In this example, UPET and PET-OMAD-S were used to calculate the mean nearest-neighbour distance and formation energy for 12 crystals that contain gallium, and the results are collected in the table below.

```
crystal            mean nearest-neighbour distance (Å)  formation energy (eV/atom)
ScAl3Ga2N6 (P3m1)                                1.922                       −1.20
Y3Al3Ga2N8 (Cm)                                  2.129                       −1.07
Al2GaInN4 (Cm)                                   1.930                       −0.83
Sc2GaIn2N5 (R3m)                                 2.232                       −0.78
ScGa2B3N6 (P3m1)                                 1.695                       −0.68
AlGaAsN (P1)                                     2.065                       −0.33
AlGa6Sb2As5 (Cm)                                 2.478                       −0.25
LiGaSb (P6_3/mmc)                                2.859                       −0.24
Ga7Sb3As2P2 (P1)                                 2.441                       −0.23
Ga2SbP (Cm)                                      2.438                       −0.20
GaInSbP (Pm)                                     2.502                       −0.14
Ga3InBi3P (R3m)                                  2.562                        0.02
```

Looking down the column, Ga3InBi3P has the highest formation energy in the table (0.02 eV/atom), while ScAl3Ga2N6 has the lowest (−1.20 eV/atom). Next, compare formation energy and mean nearest-neighbour distance. In this table, a higher formation energy usually goes along with a larger mean nearest-neighbour distance. Looking closely, ScGa2B3N6 and Y3Al3Ga2N8 do not fit the pattern. The formation energy is −0.68 eV/atom for ScGa2B3N6 and −1.07 eV/atom for Y3Al3Ga2N8, while the mean nearest-neighbour distance is 1.695 Å for ScGa2B3N6 and 2.129 Å for Y3Al3Ga2N8, so the mean nearest-neighbour distance of ScGa2B3N6 is smaller. Of the crystals listed, 6 contain nitrogen. Their mean formation energy is −0.82 eV/atom, while the others have a mean of −0.17 eV/atom.